Summary of volume per atom and density for crystals of space group Pmn2_1

Listed here are 7 crystals of space group Pmn2_1 with their volume per atom and density, all calculated at the PET-OMAD-S+D3(BJ) level using UPET 0.3.1.

| crystal | volume per atom (Å³) | density (g/cm³) |
|---|---|---|
| WMoSe3S | 18.180 | 8.354 |
| AlInP2 | 22.157 | 3.817 |
| TaVO5 | 12.721 | 5.816 |
| ScGaN2 | 12.305 | 4.814 |
| Ag3PS4 | 19.530 | 5.131 |
| ScNbO4 | 11.085 | 5.040 |
| InAlSb2 | 30.576 | 5.232 |

The volume per atom ranges from 11.085 Å³ for ScNbO4 to 30.576 Å³ for InAlSb2. The volume per atom and the density do not appear to be related here in any clear way. Density is the mean atomic mass divided by the volume per atom. With mass in u and volume in Å³, multiplying by 1.6605 gives g/cm³.